**Computed values of net spin moments per atom for crystals that contain oxygen**

The table below lists the net spin moments per atom of 12 crystals that contain oxygen, as I calculated them with LAK in VASP. For the structures I relied on a prior relaxation with PBEsol. The mean atomic mass in the table is not a calculated result. It follows from the formula.

| crystal | structure | mean atomic mass (u) | net moment per atom (μB) |
|---|---|---|---|
| MoO2 | fluorite | 42.6 | 0.667 |
| Li4TaRh3O8 | R-3m | 40.3 | 0.125 |
| SrCoNO2 | P4/mmm | 38.5 | 0.086 |
| HfTiV2O8 | Pm | 38.0 | 0.167 |
| La2HfMnO6 | P4/mmm | 60.7 | 0.428 |
| CaLa2FeO6 | R-3 | 47.0 | 0.200 |
| FePO3 | R3m | 27.0 | 0.000 |
| HfNbVMoO8 | P2 | 45.5 | 0.333 |
| BaSrZrRuO6 | F-43m | 51.3 | 0.200 |
| PrBrO | P4/nmm | 78.9 | 0.667 |
| HfTi2VO8 | Cmm2 | 37.8 | 0.083 |
| Ni3SO6 | R3 | 30.4 | 0.200 |

- The net spin moment per atom tends to grow with the mean atomic mass, with some exceptions.
- I note Li4TaRh3O8 and Ni3SO6 as one departure from the rule. The mean atomic mass of Li4TaRh3O8 (40.3 u) is higher than that of Ni3SO6 (30.4 u), and still its net spin moment per atom, 0.125 μB, is smaller than 0.200 μB.
- The same break occurs between BaSrZrRuO6 and MoO2, too. In my data BaSrZrRuO6 has a mean atomic mass of 51.3 u and MoO2 one of 42.6 u, so the mean atomic mass of BaSrZrRuO6 is higher. Even so, the net spin moment per atom of BaSrZrRuO6 comes out at 0.200 μB, which is smaller than the 0.667 μB of MoO2.

These results say nothing about whether each crystal can be made. Some of the crystals have so far been described only on paper.